**Crystals of three elements: minimum optical phonon frequency, mean nearest-neighbour distance and maximum zone-centre phonon frequency without LO shift**

Listed here are 11 crystals of three elements together with their minimum optical phonon frequency, mean nearest-neighbour distance and maximum zone-centre phonon frequency without LO shift, each value having been calculated at the PBEsol level in VASP.

```
crystal,min. optical phonon at Γ (cm⁻¹),mean nearest-neighbour distance (Å),"max. phonon at Γ, no LO shift (cm⁻¹)"
Si5SnN8 (F-43m),220.76,1.856,1022.98
CaAl2C2 (P-3m1),199.99,2.176,594.26
NiPtSi2 (P4mm),132.26,2.352,413.86
Mg3Sb2P4 (P-43m),92.10,2.637,310.37
KGaIn2 (F-43m),61.49,3.219,169.21
K2MoO4 (spinel),60.47,2.042,884.55
Cs2PtCl4 (P4/mmm),52.54,2.640,330.39
Al3BSb4 (Amm2),39.33,2.483,488.17
MgPbSe2 (R3m),19.98,2.660,268.25
Cd5HgTe6 (P3m1),15.40,2.813,160.87
TiSnO4 (F-43m),-53.54,1.819,963.92
```

The mean nearest-neighbour distance is largest for KGaIn2, with 3.219 Å, and smallest for TiSnO4, with 1.819 Å. As a rule, those crystals whose mean nearest-neighbour distance is larger have a maximum zone-centre phonon frequency without LO shift that is lower. An exception is Si5SnN8 compared with TiSnO4. Its mean nearest-neighbour distance is larger: 1.856 Å versus 1.819 Å. Its maximum zone-centre phonon frequency without LO shift is higher: 1022.98 cm⁻¹ versus 963.92 cm⁻¹.

Imaginary frequencies are listed in the table as negative numbers by convention, and their presence shows that the structure, as considered here, is not stable.